## Table of Poisson's ratio and mean nearest-neighbour distance for crystals that contain gallium

This entry recorded the Poisson's ratio and mean nearest-neighbour distance of 6 crystals that contain gallium. All values were calculated at the PBE level with the unnamed plane-wave code.

```
crystal     structure  Poisson's ratio  mean nearest-neighbour distance (Å)
Ga2InAs2P        P3m1             0.25                               2.4962
Al3GaS6            R3             0.29                               2.3961
Ga6SbAs2P3         C2             0.23                               2.4399
ScAlGaBiO6         R3             0.29                               1.9972
Al5GaP6          P31m             0.26                               2.3817
CsGaF4          I-4m2             0.34                               2.0234
```

Of the crystals listed, CsGaF4 had the highest Poisson's ratio, 0.34, and Ga6SbAs2P3 had the lowest Poisson's ratio, 0.23. The crystals with the higher Poisson's ratio generally had the smaller mean nearest-neighbour distance. Compared with Ga6SbAs2P3, Ga2InAs2P had a higher Poisson's ratio, 0.25 against 0.23, but a larger mean nearest-neighbour distance, 2.4962 Å against 2.4399 Å, contrary to the tendency.